### Density and mean nearest-neighbour distance for a set of crystals that contain aluminium

We calculated the density and mean nearest-neighbour distance of 8 crystals that contain aluminium with PET-OMAD-S, using UPET 0.3.1, and collected the results in the table below. We list the mean atomic mass for reference. It is taken from the formula rather than computed.

| crystal | structure | density (g/cm³) | mean nearest-neighbour distance (Å) | mean atomic mass (u) |
|---|---|---|---|---|
| Sr2AlPd2 | Fdd2 | 5.804 | 2.77 | 83.01 |
| Al5W3 | Pmmm | 9.523 | 2.66 | 85.80 |
| TaAlAg2 | Pccm | 10.555 | 2.66 | 105.92 |
| AlCu2Ag2 | R3m | 8.511 | 2.60 | 73.96 |
| Al3Pd3PtGe | R3 | 9.597 | 2.56 | 83.49 |
| Al2In2SbAs3 | Fmm2 | 4.867 | 2.54 | 78.77 |
| ScAlInN3 | Imm2 | 5.890 | 2.12 | 38.13 |
| AlIn3PN3 | P3m1 | 5.696 | 2.11 | 55.55 |

Of all the crystals listed, TaAlAg2 has the highest density at 10.555 g/cm³, while Al2In2SbAs3 has the lowest at 4.867 g/cm³. On the whole, the mean atomic mass goes up with the density: where the density is higher, the mean atomic mass is mostly higher too. For ScAlInN3 against Al2In2SbAs3 it works the other way: the higher density belongs to ScAlInN3 (5.890 g/cm³ against 4.867 g/cm³), but the mean atomic mass of ScAlInN3 is lower (38.13 u against 78.77 u). Why is Al2In2SbAs3 less dense than ScAlInN3 when its atoms are heavier? Each atom in Al2In2SbAs3 has 26.87 Å³ to itself, against 10.75 Å³ in ScAlInN3, and that larger volume wins out. A further exception shows up for AlCu2Ag2 and Sr2AlPd2. With 8.511 g/cm³ against 5.804 g/cm³, AlCu2Ag2 has the higher density of the two, while its mean atomic mass (73.96 u) is lower than that of Sr2AlPd2 (83.01 u). Sr2AlPd2 is the less dense of the two even though its atoms are heavier. The reason is that they take up more room, with a volume per atom of 23.75 Å³ against 14.43 Å³ for AlCu2Ag2.